Computed effective electron mass, effective hole mass and mean nearest-neighbour distance of crystals that contain calcium

Let's start with the table. It holds the effective electron mass, effective hole mass and mean nearest-neighbour distance of 10 crystals that contain calcium, all computed with r2SCAN in GPAW.

| crystal | structure | electron mass (mₑ) | hole mass (mₑ) | mean nearest-neighbour distance (Å) |
|---|---|---|---|---|
| CaZn2As2 | P-3m1 | 0.19 | 0.2 | 2.6092 |
| CaCd2P2 | P-3m1 | 0.14 | 0.2 | 2.6937 |
| SrCaPCl | P4/mmm | 0.27 | 0.2 | 2.8781 |
| CaMgSe2 | P4/mmm | 0.30 | 0.4 | 2.8681 |
| CaSe | rock salt | 0.40 | 0.4 | 2.9711 |
| CaTi2PbO6 | P4/mmm | 0.68 | 0.5 | 2.0979 |
| SrCaAsI | Pmm2 | 0.31 | 0.9 | 2.9458 |
| CaMg2CdS4 | Cm | 0.28 | 1.6 | 2.4932 |
| Ca3ZnO4 | P-6m2 | 0.41 | 2.0 | 2.1937 |
| CaMg2CdO4 | Cm | 0.35 | 2.4 | 2.0278 |

As a rough pattern, crystals with a larger effective electron mass also tend to have a larger effective hole mass, though not every pair follows it. CaSe and CaMg2CdS4 go against the trend. CaSe has the larger effective electron mass of the two (0.40 mₑ versus 0.28 mₑ), but its effective hole mass of 0.4 mₑ is smaller than the 1.6 mₑ we get for CaMg2CdS4.